## Band gaps for a set of crystals of space group R32

The band gaps in the following table were computed in GPAW 26.7.0 with r2SCAN+D3(BJ), for 7 crystals of space group R32. These values were computed on structures that had already been relaxed with PBE. The mean atomic mass in the table is not a result of the calculations. It follows directly from the formula.

```
crystal      band gap (eV)  mean atomic mass (u)
CO2                    6.5                    15
SiO2                   6.3                    20
GeO2                   3.8                    35
SnO2                   2.6                    50
Au5Sn                  0.0                   184
Ba3Al3SiGe2            0.0                    74
Au5Bi                  0.0                   199
```

Looking down the columns, the crystals with the larger band gap usually have the lower mean atomic mass. In the series CO2 6.5 eV, SiO2 6.3 eV, GeO2 3.8 eV, SnO2 2.6 eV, only one element changes, moving down a group of the periodic table, and the band gap falls at every step. Taking the 4 crystals that contain oxygen on their own, their band gap averages 4.8 eV, against 0.0 eV for the rest.